### Computed densities of states at the Fermi level in crystals that contain palladium

Calculations with WC in FLEUR MaX-R8.1 give the densities of states at the Fermi level of the 6 crystals that contain palladium listed here. The crystal structures had been relaxed with PBE before these calculations. The column for mean atomic mass is derived from the formula rather than from the calculations.

```
crystal,structure,mean atomic mass (u),DOS at the Fermi level (states/eV per atom)
Al2GaPd2Pt,Cmmm,88.60,0.32
Cu6PdPt,Fm-3m,85.35,0.41
MnFe2Co2NiPdPt,R3m,80.59,1.22
Li2InPd,F-43m,58.78,0.38
Li2GaPd,F-43m,47.51,0.37
Li2AlPd,F-43m,36.82,0.38
```

No consistent pattern links the density of states at the Fermi level to the mean atomic mass in these data. The series Li2AlPd 0.38 states/eV per atom, Li2GaPd 0.37 states/eV per atom, Li2InPd 0.38 states/eV per atom differs only in one element, taken from successive rows of the same group. The density of states at the Fermi level does not follow a steady trend along it.